# Mean nearest-neighbour distance and density of crystals that contain lead: Calculated Values

This table covers 14 crystals that contain lead. Their mean nearest-neighbour distance and density come from PBEsol calculations run in VASP 6.6.1. Of the quantities shown, the mean atomic mass is the one set by the formula alone.

```
crystal             mean nearest-neighbour distance (Å)  density (g/cm³)  mean atomic mass (u)
VCoPb2O6 (Pmm2)                                    1.90             7.79                    62
NiPb2N2 (I4/mmm)                                   2.01             9.94                   100
NbPb2SbO6 (Pmm2)                                   2.04             7.39                    73
CaTi2PbO6 (P4/mmm)                                 2.09             6.23                    44
ZrHfSnPb3O9 (P3m1)                                 2.12             9.04                    77
ZrSnPb2O6 (I4mm)                                   2.14             8.51                    72
Mo6PbS8 (R-3)                                      2.42             6.33                    69
CdHg2PbSe4 (P3m1)                                  2.68             6.95                   130
SnPbAs2 (I-42d)                                    2.70             6.99                   119
Pb3BiN (Pm-3m)                                     2.72            11.03                   169
Hg2Pb3S5 (C2/m)                                    2.78             8.36                   118
HgPbSe (P4/nmm)                                    2.93             9.81                   162
Pb2SeS (Pmm2)                                      3.00             8.05                   131
SnPb3Te4 (R3m)                                     3.18             7.90                   156
```

The mean nearest-neighbour distance ranges from 1.90 Å for VCoPb2O6 to 3.18 Å for SnPb3Te4. Where the mean nearest-neighbour distance is larger, the mean atomic mass is usually higher too. Mo6PbS8 and NiPb2N2 run against this tendency: Mo6PbS8 has the larger mean nearest-neighbour distance (2.42 Å against 2.01 Å), yet its mean atomic mass is lower, 69 u against 100 u.